Using SevenNet 0.13.0 and SevenNet-l3i5, the transverse speed of sound, maximum zone-centre phonon frequency without LO shift and shear modulus were calculated for 11 crystals of space group C2. The results are tabulated below.

| crystal | transverse speed of sound (km/s) | max. phonon at Γ, no LO shift (cm⁻¹) | shear modulus (GPa) |
|---|---|---|---|
| K6TaNbO16 | 2.0 | 940.38 | 13.1 |
| Au2AsPO8 | 1.6 | 952.22 | 13.7 |
| Al3BiAs2O12 | 2.1 | 944.90 | 16.6 |
| HfSi5Ge6 | 2.1 | 361.20 | 20.6 |
| La2TaNbO8 | 2.6 | 773.03 | 46.3 |
| YTiTa2O8 | 2.5 | 751.41 | 46.8 |
| Y2TaNbO8 | 3.1 | 786.13 | 59.5 |
| Lu2TaNbO8 | 2.7 | 789.86 | 64.9 |
| SiC3O8 | 5.1 | 1231.92 | 74.5 |
| Ta3Si5Ge | 3.0 | 374.66 | 81.5 |
| Si3Ge3N8 | 5.1 | 893.99 | 119.0 |

In general, the transverse speed of sound rises with the shear modulus, though not in every case. One departure concerns Au2AsPO8 and K6TaNbO16. The shear modulus is 13.7 GPa for Au2AsPO8 and 13.1 GPa for K6TaNbO16, while the transverse speed of sound is 1.6 km/s and 2.0 km/s respectively, so the transverse speed of sound of Au2AsPO8 is lower despite the higher shear modulus.